Results for crystals of space group P3m1 that contain nitrogen: band gaps

Using VASP with HSE06, I obtained the band gaps of 12 crystals of space group P3m1 that contain nitrogen, listed in the table below. All calculations used structures that had previously been relaxed with r2SCAN. Note on the mean atomic mass: it follows from the formula and does not depend on the calculations.

| crystal | mean atomic mass (u) | band gap (eV) |
|---|---|---|
| Ga5BP2N4 | 40 | 0.000 |
| Ga5BSb2N4 | 55 | 0.000 |
| Al5GaP2N4 | 27 | 0.000 |
| In6AsPN4 | 71 | 0.000 |
| Ga6AsPN4 | 48 | 0.000 |
| InB2PN2 | 33 | 1.256 |
| Al2GaInN4 | 37 | 2.310 |
| Sc2AlInN4 | 36 | 2.771 |
| ScGa5N6 | 40 | 3.301 |
| ScAl2BN4 | 21 | 3.593 |
| GaB2N3 | 22 | 3.644 |
| ScAlN2 | 25 | 4.494 |

Separating the 4 crystals that contain scandium from the rest gives mean band gaps of 3.540 eV and 0.901 eV, respectively. There is a general tendency for the mean atomic mass to be lower when the band gap is larger. This does not hold for ScGa5N6 and Al5GaP2N4. Although the band gap of ScGa5N6 is larger (3.301 eV compared with 0.000 eV), its mean atomic mass of 40 u is higher than the 27 u of Al5GaP2N4.